## Computed values: band gap and formation energy of crystals that contain calcium

This table holds calculated band gap and formation energy for 9 crystals that contain calcium. The method was PBEsol, run in Quantum ESPRESSO. The column of mean atomic mass is not output of the calculations. It is taken from the formula.

\begin{tabular}{lrrr}
\hline
crystal & mean atomic mass (u) & band gap (eV) & formation energy (eV/atom) \\
\hline
Ca3Hg3AsP2 (P-6) & 95 & 0.000 & -0.6344 \\
Ca2TiMnO6 (P4/mmm) & 28 & 0.000 & -2.7879 \\
Ca2CoCl2O2 (I4/mmm) & 35 & 0.000 & -2.1219 \\
CaLiGaAs2 (P3m1) & 53 & 0.000 & -0.7633 \\
Sr3Ca3Zn2Au2 (Amm2) & 91 & 0.000 & -0.3851 \\
Ca2MnCoO6 (P4/mmm) & 29 & 0.000 & -2.0544 \\
Ca3SnSe (Pm-3m) & 64 & 0.000 & -0.9738 \\
Ca2HfGeO6 (P4/mmm) & 43 & 2.453 & -2.7871 \\
BaCaScTaO6 (F-43m) & 50 & 3.119 & -3.2264 \\
\hline
\end{tabular}

For Sr3Ca3Zn2Au2, the formation energy is -0.3851 eV/atom. No other crystal here reaches that. At the other end stands BaCaScTaO6, with -3.2264 eV/atom. Where the mean atomic mass is higher, the formation energy is mostly higher too. BaCaScTaO6 and Ca2MnCoO6 break the tendency. With 50 u, the mean atomic mass of BaCaScTaO6 is higher than the 29 u of Ca2MnCoO6. Its formation energy, -3.2264 eV/atom, is lower than the -2.0544 eV/atom of Ca2MnCoO6.